For 10 crystals that contain manganese, density and degree of spin polarisation near the Fermi level were calculated with r2SCAN using the unnamed code and are tabulated below.

| crystal | structure | density (g/cm³) | degree of spin polarisation (%) |
|---|---|---|---|
| MnCuAgSnSe4 | I-4 | 5.43 | 72 |
| Sr2MnMoO6 | Fm-3m | 5.63 | 9 |
| MnB | I4_1/amd | 6.51 | 3 |
| MnAgO2 | P6_3/mmc | 6.52 | 100 |
| MnAg2N2 | P-3m1 | 8.35 | 39 |
| Mn5Ni4Pt | P4/mmm | 9.04 | 12 |
| MnInPd2 | Heusler | 9.81 | 17 |
| MnCoAuGe | F-43m | 10.63 | 41 |
| MnAu2 | I4/mmm | 14.84 | 13 |
| MnFe2Pt5 | I4/mmm | 16.26 | 28 |

These entries show no clear dependence of the density on the degree of spin polarisation near the Fermi level. The degree of spin polarisation near the Fermi level ranges from 3 % for MnB to 100 % for MnAgO2. Averaged over the 3 crystals that contain silver, the degree of spin polarisation near the Fermi level is 70 %. Over the others it is 18 %.